**The shear modulus, Poisson's ratio, Fermi velocity and density of states near the Fermi level of crystals that contain zirconium from calculation**

For each of 7 crystals that contain zirconium, we calculated the shear modulus, Poisson's ratio, Fermi velocity and density of states near the Fermi level with PBEsol, using VASP, and the results are collected in the table below.

```
crystal           shear modulus (GPa)  Poisson's ratio  mean Fermi velocity (×10⁵ m/s)  DOS within 0.2 eV of the Fermi level (states/eV per atom)
ZrNbCN (P3m1)                   162.2             0.26                             4.9                                                       0.20
ZrMoC2 (P4/mmm)                 189.0             0.23                             6.4                                                       0.42
ZrMoCN (P4/mmm)                 176.6             0.25                             6.0                                                       0.46
ZrNbSi2 (R-3m)                   57.5             0.32                             3.8                                                       0.55
ZrHfB2 (P4/mmm)                  87.0             0.29                             6.6                                                       0.56
MgZr (CsCl type)                 30.0             0.32                             3.1                                                       0.61
ZrSb (rock salt)                 40.8             0.32                             6.0                                                       0.64
```

The Poisson's ratio runs against the shear modulus here. In most pairs of crystals, the one with the higher shear modulus has the lower Poisson's ratio. The 3 crystals that contain carbon have a mean Poisson's ratio of 0.25, while the rest average 0.31.